## Summary of formation energy and density for crystals that contain antimony

Using VASP 6.6.1 with PBE, we calculated the formation energy and density of 20 crystals that contain antimony. The table summarizes the values.

| crystal | structure | formation energy (eV/atom) | density (g/cm³) |
|---|---|---|---|
| Bi3Sb | Cm | 0.0055 | 8.715 |
| CoSb2 | Pnnm | −0.1630 | 8.191 |
| ZnCdSn2Sb4 | Aem2 | −0.0309 | 5.423 |
| Ga4SbAs2P | Pm | −0.2847 | 4.937 |
| Ga5Sb2AsP2 | P1 | −0.2716 | 4.897 |
| Al2GaSb2P | P3m1 | −0.2327 | 4.111 |
| Ga4In4SbAs5P2 | Fmm2 | −0.2466 | 5.061 |
| Al3InSbAs2P | Amm2 | −0.3019 | 4.017 |
| Al4SbP3 | Cm | −0.4616 | 2.923 |
| B4Sb3P | P-43m | 0.2663 | 5.523 |
| AlGa3In2Sb6 | Cm | −0.1309 | 5.143 |
| Sb4N5 | I4/m | 0.8441 | 6.693 |
| AgSbTe2 | P4_2/mmc | 0.0449 | 7.071 |
| AlIn3Sb4 | R3m | −0.1175 | 5.112 |
| SbAsTe2Se | Imm2 | 0.0414 | 6.278 |
| Mn6AlBSb | P-6 | −0.0391 | 7.159 |
| Ga2In2Sb3P | C2 | −0.1582 | 5.226 |
| In3SbP2 | P3m1 | −0.1441 | 4.936 |
| LiZnSb | P4/nmm | −0.3188 | 5.081 |
| RbBa4Sb3O | I4/mcm | −1.2982 | 4.942 |

The density and the formation energy mostly move in the same direction. A crystal with a higher density usually also has a higher formation energy. One exception: CoSb2 has a higher density than ZnCdSn2Sb4 (8.191 g/cm³ against 5.423 g/cm³), while the formation energy of CoSb2 is lower (−0.1630 eV/atom against −0.0309 eV/atom). With PBE, the calculated volumes are usually slightly too large. The densities are therefore slightly lower than measured.